## Films that contain sodium: surface energy and mean nearest-neighbour distance

The surface energy and mean nearest-neighbour distance given here for 16 films that contain sodium are computed values. They come from MACE-MPA-0+D3(BJ) calculations carried out with MACE.

```
crystal          crystal structure    film  surface energy (J/m²)  mean nearest-neighbour distance (Å)
BaNaP(10-10)                 P-62m  13.6 Å                   0.80                               3.0088
K3Na2Cl5(010)                 Immm   6.1 Å                   0.25                               2.9494
Na2S(110)             antifluorite  13.9 Å                   0.64                               2.7713
Na5Br2Cl3(100)                C2/m   4.5 Å                   0.34                               2.7022
NaMo3Se3(0001)              P6_3/m  11.2 Å                   1.25                               2.6635
NaBiS2(11-20)                 R-3m   8.0 Å                   0.65                               2.6493
Na2LiGaAs2(110)               Cmce   4.6 Å                   0.77                               2.6362
Na2PbO2(010)            P2_12_12_1   6.8 Å                   1.07                               2.2090
NaLuO2(001)               I4_1/amd  10.1 Å                   1.26                               2.2066
NaAgO(110)                  I4/mmm  19.9 Å                   0.56                               2.1618
Na4IrO4(001)                  I4/m   7.0 Å                   0.78                               2.0825
NaSc2AgO4(010)                C2/m   8.0 Å                   1.57                               2.0752
NaSbO2(001)                   C2/c   8.7 Å                   0.64                               2.0620
NaGeNO(100)                 Pca2_1   8.4 Å                   1.22                               1.8810
Na2SeO4(010)                  Fddd  12.9 Å                   0.67                               1.8579
NaNO2(010)                    Imm2   8.1 Å                   0.56                               1.5425
```

No clear trend links the mean nearest-neighbour distance to the surface energy here. The surface energy of NaSc2AgO4(010) is the highest in this set, at 1.57 J/m². At the other end, K3Na2Cl5(010) has a surface energy of 0.25 J/m².